## Crystals that contain oxygen: band gap and effective electron mass

For 8 crystals that contain oxygen we calculated the band gap and effective electron mass with r2SCAN+SOC in VASP 6.6.1, and the table collects those values. Before these calculations, the crystal structures had already been relaxed with PBEsol. Keep in mind that the mean atomic mass comes from the formula, not from the calculations.

| crystal | structure | band gap (eV) | mean atomic mass (u) | electron mass (mₑ) |
|---|---|---|---|---|
| LaCu2BiSe2O2 | P4mm | 0.40 | 83.12 | 0.2 |
| SnSiO3 | R3m | 1.53 | 38.96 | 0.3 |
| SnO2 | I4_1/amd | 2.16 | 50.24 | 0.2 |
| GdLuO3 | P3m1 | 4.29 | 76.04 | 2.6 |
| GeO2 | I4_1/amd | 3.05 | 34.88 | 0.3 |
| ZrO2 | I4_1/amd | 4.51 | 41.07 | 0.6 |
| HfO2 | I4_1/amd | 5.03 | 70.16 | 0.6 |
| SiO2 | I4_1/amd | 6.98 | 20.03 | 0.4 |

Among these crystals, SiO2 has the largest band gap, 6.98 eV, while LaCu2BiSe2O2 has the smallest, 0.40 eV. There's a tendency here. Where the band gap is larger, the effective electron mass is usually larger as well. Against the trend, SiO2 has a larger band gap than GdLuO3, 6.98 eV against 4.29 eV, and an effective electron mass that is smaller, 0.4 mₑ against 2.6 mₑ. Now follow one series down a group of the periodic table: SiO2 6.98 eV, GeO2 3.05 eV, SnO2 2.16 eV. The band gap goes down at each step.